The table gives calculated volume per atom and formation energy for 9 crystals of the CsCl type. The calculations were done in VASP at the r2SCAN level. The mean atomic mass in the table is not a calculated result, since it follows directly from the formula.

| crystal | volume per atom (Å³) | mean atomic mass (u) | formation energy (eV/atom) |
|---|---|---|---|
| CsCl | 35.54 | 84.2 | -2.235 |
| NaBr | 24.80 | 51.4 | -1.744 |
| YSb | 27.50 | 105.3 | -0.954 |
| YBi | 29.31 | 148.9 | -0.747 |
| LiTl | 20.52 | 105.7 | -0.255 |
| TiMo | 15.74 | 71.9 | -0.006 |
| SnPb | 29.07 | 163.0 | 0.155 |
| ZrHf | 22.47 | 134.9 | 0.173 |
| PtIr | 15.12 | 193.7 | 0.416 |

The largest volume per atom we found belongs to CsCl, at 35.54 Å³. The smallest belongs to PtIr, at 15.12 Å³. Most of the time, the crystals whose formation energy is higher are the ones whose volume per atom is smaller. One case that goes against this is YBi compared with NaBr. With a formation energy of -0.747 eV/atom against -1.744 eV/atom, YBi has the higher formation energy, but its volume per atom of 29.31 Å³ is larger than the 24.80 Å³ of NaBr.